Crystals of two elements compared by maximum zone-centre phonon frequency without LO shift, longitudinal speed of sound and elastic constant C44

The maximum zone-centre phonon frequency without LO shift, longitudinal speed of sound and elastic constant C44 of 10 crystals of two elements were calculated with Quantum ESPRESSO at the LDA level and are collected in the table.

```
crystal    structure  max. phonon at Γ, no LO shift (cm⁻¹)  longitudinal speed of sound (km/s)  C44 (GPa)
RbF        rock salt                                   173                                3.77       9.97
HgS      zinc blende                                   179                                3.35      24.29
ZnSe     zinc blende                                   219                                4.52      42.78
NbAs          I4_1md                                   270                                6.15      83.94
ZnS      zinc blende                                   293                                5.60      51.84
VC         rock salt                                   586                               10.42     203.61
LiH        rock salt                                   649                               10.96      51.50
SiO2          rutile                                   947                               11.84     252.62
CaH2        fluorite                                   961                                7.15      32.61
BeH2          rutile                                  1771                               12.80      71.66
```

In most cases a crystal with a higher maximum zone-centre phonon frequency without LO shift also has a higher longitudinal speed of sound. Compare CaH2 and LiH: 961 cm⁻¹ against 649 cm⁻¹ for the maximum zone-centre phonon frequency without LO shift, but 7.15 km/s against 10.96 km/s for the longitudinal speed of sound, so the longitudinal speed of sound of CaH2 is lower despite its higher maximum zone-centre phonon frequency without LO shift. The maximum zone-centre phonon frequency without LO shift ranges from 173 cm⁻¹ for RbF to 1771 cm⁻¹ for BeH2.